Crystals that contain arsenic: density and volume per atom

Using UPET at the PET-OMat-S level, the density and volume per atom were obtained for 16 crystals that contain arsenic. They are listed below. Unlike the other columns, the mean atomic mass comes directly from the formula.

```
crystal        structure  density (g/cm³)  mean atomic mass (u)  volume per atom (Å³)
Ni2PbAs2H2O10       C2/m            5.409                 37.44                 11.49
Sc3B5As7P             Pm            4.490                 46.52                 17.20
Mn4SbAs3           P-6m2            6.825                 70.78                 17.22
BaFeCoAs2          I-4m2            6.712                 80.39                 19.89
CsCo2As2          I4/mmm            6.024                 80.12                 22.09
NiAgAsI              R3m            6.842                 92.10                 22.35
Al2GaBSbAs5          R3m            4.480                 63.09                 23.38
Zn2GeSnAs4           I-4            5.176                 77.72                 24.94
AlIn3AsP3           P3m1            4.358                 67.41                 25.69
AlIn3As2P2          Pmm2            4.592                 72.90                 26.36
MgHfAs2            I-42d            5.232                 88.16                 27.98
In5As4P            I-4m2            5.180                 90.48                 29.00
Ga2InSb2As          Imm2            5.323                 95.45                 29.78
Al3InSb3As           R3m            4.417                 79.50                 29.89
In6SbAs4P           P3m1            5.228                 95.11                 30.21
AlIn7Sb5As3         P3m1            5.215                104.02                 33.12
```

Where the mean atomic mass is higher, the volume per atom is mostly larger too. The tendency does not hold for BaFeCoAs2 and AlIn3AsP3. Although BaFeCoAs2 has the higher mean atomic mass of the two (80.39 u, 67.41 u), its volume per atom of 19.89 Å³ is smaller than the 25.69 Å³ of AlIn3AsP3.

BaFeCoAs2 (80.39 u) and Al3InSb3As (79.50 u) are close in mean atomic mass. Their volumes per atom, 19.89 Å³ and 29.89 Å³, are not. The extremes of volume per atom are AlIn7Sb5As3 with 33.12 Å³ and Ni2PbAs2H2O10 with 11.49 Å³.